Calculated maximum gap near the Fermi level, outward shift of the neighbours and maximum shift of a host atom of point defects in crystals that contain nitrogen

For 8 point defects in crystals that contain nitrogen, the maximum gap near the Fermi level, outward shift of the neighbours and maximum shift of a host atom listed here come from calculations with PBEsol, carried out in VASP 6.6.1.

```
crystal    crystal structure                                               defect  max. gap near the Fermi level (eV)  mean outward shift of neighbours (Å)  max. shift of a host atom (Å)
Sc3InN4               I4/mmm                  Sc-on-In antisite, cell of 32 atoms                                0.43                                -0.058                           0.06
Y2Sc2InN5                R3m     Y-on-Sc antisite (site 1 of 2), cell of 30 atoms                                0.53                                 0.067                           0.08
YSc2InN4               I-4m2     Y-on-Sc antisite (site 1 of 2), cell of 32 atoms                                0.67                                 0.067                           0.09
Sn3N4                   P31c            N vacancy (site 4 of 4), cell of 27 atoms                                0.71                                -0.096                           0.12
GaInN2                  P3m1                  In-on-Ga antisite, cell of 36 atoms                                0.29                                 0.157                           0.16
AlGaInN3                P3m1  N vacancy (next to 3 Al and 1 Ga), cell of 35 atoms                                0.80                                 0.060                           0.18
AlB5N6                    R3            B vacancy (site 1 of 3), cell of 47 atoms                                4.49                                 0.138                           0.37
Si4GeSnN8                 Pm            N vacancy (site 1 of 8), cell of 27 atoms                                1.00                                -0.097                           0.57
```

There is a general trend linking the two properties. Crystals whose maximum gap near the Fermi level is larger mostly have a maximum shift of a host atom that is larger too. The Y-on-Sc antisite in Y2Sc2InN5 and the In-on-Ga antisite in GaInN2 go against the tendency: the Y-on-Sc antisite in Y2Sc2InN5 has the larger maximum gap near the Fermi level of the two (0.53 eV against 0.29 eV), while its maximum shift of a host atom is smaller (0.08 Å against 0.16 Å). The largest maximum shift of a host atom in the table belongs to the N vacancy in Si4GeSnN8, at 0.57 Å, while the Sc-on-In antisite in Sc3InN4 sits at the other end with 0.06 Å.